# Results for single layers that contain carbon: electron affinity, band gap and ionisation energy

The table lists the electron affinity, band gap and ionisation energy of 6 single layers that contain carbon, calculated with SCAN in VASP 6.6.1. A prior relaxation with PBEsol provided the crystal structures for these calculations.

| crystal | electron affinity (eV) | band gap (eV) | ionisation energy (eV) |
|---|---|---|---|
| Ge3SnC4 | 2.7 | 2.24 | 4.93 |
| GeC | 2.8 | 2.25 | 5.03 |
| GeSnC2 | 3.0 | 1.83 | 4.84 |
| GeSn3C4 | 3.3 | 1.47 | 4.77 |
| SnC | 3.5 | 1.25 | 4.71 |
| SiGe10P12C | 4.4 | 1.54 | 5.93 |

Of all entries, SiGe10P12C has the highest ionisation energy, 5.93 eV, and SnC the lowest, 4.71 eV. In this table, band gap and ionisation energy tend to rise together. Against this tendency, Ge3SnC4 combines a larger band gap than SiGe10P12C (2.24 eV against 1.54 eV) with an ionisation energy that is lower (4.93 eV against 5.93 eV).